**Calculated Debye temperature, Young's modulus, bulk modulus and effective hole mass of crystals of three elements**

Calculations with PBEsol in Quantum ESPRESSO 7.5 have given us the Debye temperature, Young's modulus, bulk modulus and effective hole mass of 18 crystals of three elements, which are set out in the table below.

```
crystal            elastic Debye temperature (K)  Young's modulus (GPa)  bulk modulus (GPa)  hole mass (mₑ)
SrAl2C2 (P-3m1)                           702.62                    245               121.6             0.4
NbAlO4 (P2_1/c)                           653.61                    247               252.9             1.6
ScAl2N3 (P3m1)                            628.74                    163               176.5             1.8
ScAlN2 (P-4m2)                            603.72                    158               169.2             1.9
LiTaO2 (P6_3/mmc)                         538.22                    283               172.8             0.6
Ga2BP3 (I-4m2)                            532.28                    168               105.3             0.2
HfSnO4 (Cmmm)                             495.38                    250               206.7             1.7
Sr2CaO3 (P-3m1)                           488.72                    158               100.0             0.8
Al4AsP3 (P-43m)                           484.55                    113                83.0             0.3
YAlN2 (P-4m2)                             414.51                    104               146.1             1.2
GaAlAs2 (P3m1)                            348.59                    101                71.4             0.2
LiNbS3 (R-3)                              326.69                     60                40.5             0.8
BaMg2As2 (P-3m1)                          317.57                     84                49.0             0.3
BaPH (R3m)                                255.38                     49                35.6             0.3
CdPb2Se3 (P-3m1)                          193.55                     64                60.2             0.3
ZnCdTe2 (P-4m2)                           187.28                     48                46.4             0.2
Al2HgTe4 (I-4)                            183.08                     44                30.6             0.2
SrPb3Te4 (Pm-3m)                          180.01                     59                42.7             0.1
```

Looking across the table, the Young's modulus and the bulk modulus mostly move together, so that a higher Young's modulus usually comes with a higher bulk modulus. The comparison between Ga2BP3 and ScAlN2 runs the other way. Although the Young's modulus of Ga2BP3 is higher, at 168 GPa against 158 GPa, its bulk modulus is lower, at 105.3 GPa against 169.2 GPa.